Table of longitudinal speed of sound, elastic constant C44 and maximum zone-centre phonon frequency without LO shift: crystals of space group P4/mmm

For 11 crystals of space group P4/mmm, the longitudinal speed of sound, elastic constant C44 and maximum zone-centre phonon frequency without LO shift given here were computed at the SevenNet-0 level using SevenNet 0.13.0. The mean atomic mass is not a calculated result but follows directly from the chemical formula.

| crystal | longitudinal speed of sound (km/s) | C44 (GPa) | mean atomic mass (u) | max. phonon at Γ, no LO shift (cm⁻¹) |
|---|---|---|---|---|
| WMoO6 | 8.157 | 57.03 | 46.97 | 839.46 |
| Sr2ScNbO6 | 7.100 | 58.18 | 40.91 | 757.37 |
| HfTiCN | 7.009 | 107.28 | 63.09 | 601.95 |
| TaNbC2 | 6.676 | 93.49 | 74.47 | 525.81 |
| Ni2Ru3 | 5.294 | 48.74 | 84.12 | 248.90 |
| TiNb3Ru4 | 5.234 | 34.19 | 91.36 | 200.59 |
| Nb4WMo5 | 5.126 | 24.87 | 103.52 | 217.90 |
| Ni2W3 | 4.707 | 77.89 | 133.78 | 238.54 |
| Zr2Hf2C | 4.422 | 18.12 | 110.29 | 464.76 |
| NiAg | 4.406 | 50.25 | 83.28 | 214.24 |
| In2TeSe | 3.067 | 7.48 | 109.05 | 102.75 |

The longitudinal speed of sound is highest for WMoO6 and lowest for In2TeSe, with values of 8.157 km/s and 3.067 km/s respectively. There is a general tendency for the longitudinal speed of sound to increase along with the maximum zone-centre phonon frequency without LO shift, with some departures from it. Zr2Hf2C and TiNb3Ru4 run counter to this tendency. Zr2Hf2C has the higher maximum zone-centre phonon frequency without LO shift of the two, 464.76 cm⁻¹ against 200.59 cm⁻¹, but a lower longitudinal speed of sound, 4.422 km/s against 5.234 km/s.